Calculations with RPBE in GPAW 26.7.0 were carried out for 18 crystals that contain oxygen. The table gives the resulting band gap and mean nearest-neighbour distance.

| crystal | structure | band gap (eV) | mean nearest-neighbour distance (Å) |
|---|---|---|---|
| CO2 | P3_121 | 6.12 | 1.4130 |
| SnSiO4 | F-43m | 2.69 | 1.6871 |
| HfSiO4 | F-43m | 4.72 | 1.7022 |
| TiO2 | P3_221 | 3.31 | 1.8339 |
| Si2GeSnO8 | Cmm2 | 1.95 | 1.8421 |
| SiGe3O8 | Pmm2 | 1.62 | 1.8614 |
| TiO2 | I4_1/amd | 2.14 | 1.9644 |
| HfO2 | P4_2/nmc | 4.62 | 2.0876 |
| ZrO2 | I4_1/amd | 3.90 | 2.0916 |
| SnO2 | rutile | 0.66 | 2.0962 |
| HfO2 | rutile | 3.89 | 2.1185 |
| PbTiO3 | cubic perovskite | 1.70 | 2.1674 |
| K2TaNbO6 | Fm-3m | 1.77 | 2.1940 |
| In2O | Pn-3m | 0.00 | 2.2499 |
| BaSnO3 | cubic perovskite | 0.26 | 2.2811 |
| CeO2 | fluorite | 1.78 | 2.3867 |
| NaAgO | half-Heusler | 0.00 | 2.5146 |
| InAgO | half-Heusler | 0.00 | 2.5988 |

Although the mean nearest-neighbour distance is almost identical for ZrO2 and SnO2, at 2.0916 Å and 2.0962 Å, their band gap differs markedly: 3.90 eV against 0.66 eV. There is a general tendency for the band gap to be smaller in crystals whose mean nearest-neighbour distance is larger. The tendency does not hold for HfO2 (rutile) and SiGe3O8. Although the mean nearest-neighbour distance of HfO2 (rutile) is larger (2.1185 Å, compared with 1.8614 Å), its band gap of 3.89 eV is larger than the 1.62 eV of SiGe3O8. Another exception concerns HfO2 (P4_2/nmc) and SnSiO4. Of the two, HfO2 (P4_2/nmc) has the larger mean nearest-neighbour distance, 2.0876 Å as opposed to 1.6871 Å. Its band gap, however, is larger than that of SnSiO4, at 4.62 eV against 2.69 eV. Of the crystals in the table, 3 contain hafnium. Their mean band gap is 4.41 eV, while that of the other crystals is 1.86 eV.